Band gap and volume per atom for a set of crystals that contain oxygen

This table gives calculated values of the band gap and volume per atom for 11 crystals that contain oxygen. All values come from PBE+rVV10L calculations run in VASP.

\begin{tabular}{lrrr}
\hline
crystal & structure & band gap (eV) & volume per atom (Å³) \\
\hline
PbAs2Te2O2 & R-3m & 0.52 & 21.219 \\
Sr2HfRuO6 & I4/m & 0.00 & 13.006 \\
Ca2TiRuO6 & I4/m & 0.00 & 11.456 \\
GeSn3O8 & C2/m & 0.68 & 11.743 \\
Ba2TiRuO6 & Fm-3m & 0.00 & 12.870 \\
HfO2 & P2\_1/c & 3.99 & 11.558 \\
Hf2GeSnO8 & Cmm2 & 2.34 & 11.829 \\
La2LuInO6 & R3 & 3.24 & 15.466 \\
LiBiO3 & R-3c & 0.54 & 12.377 \\
Sc2O3 & R-3c & 4.15 & 11.849 \\
Ge2N2O & Cmc2\_1 & 2.62 & 13.997 \\
\hline
\end{tabular}

If you sort the crystals by band gap, the volume per atom column shows no clear pattern. If you split the table into the 3 crystals that contain ruthenium and the rest, the mean band gap is 0.00 eV for the first group and 2.26 eV for the second.